All elastic constant C12, elastic constant C11 and elastic constant C13 values for the 6 crystals of space group P4/mmm that contain hydrogen below were calculated in MACE at the MACE-MPA-0 level.

```
crystal   C12 (GPa)  C11 (GPa)  C13 (GPa)
KNaH2            16       37.7       8.74
Cd2AgH3O         67      109.8      61.02
LiMgH2           24       63.3      15.61
BaSrH4           15       61.8      17.50
LiCuH2           62      153.7      28.57
LiCdH2           45       71.3       8.66
```

The elastic constant C11 is highest for LiCuH2, at 153.7 GPa, and lowest for KNaH2, at 37.7 GPa. The elastic constant C12 and the elastic constant C11 tend to rise together: where the elastic constant C12 is higher, the elastic constant C11 is mostly higher too. This is not without exceptions. KNaH2, whose elastic constant C12 of 16 GPa is higher than that of BaSrH4 (15 GPa), has an elastic constant C11 of 37.7 GPa, which is lower than the 61.8 GPa of BaSrH4.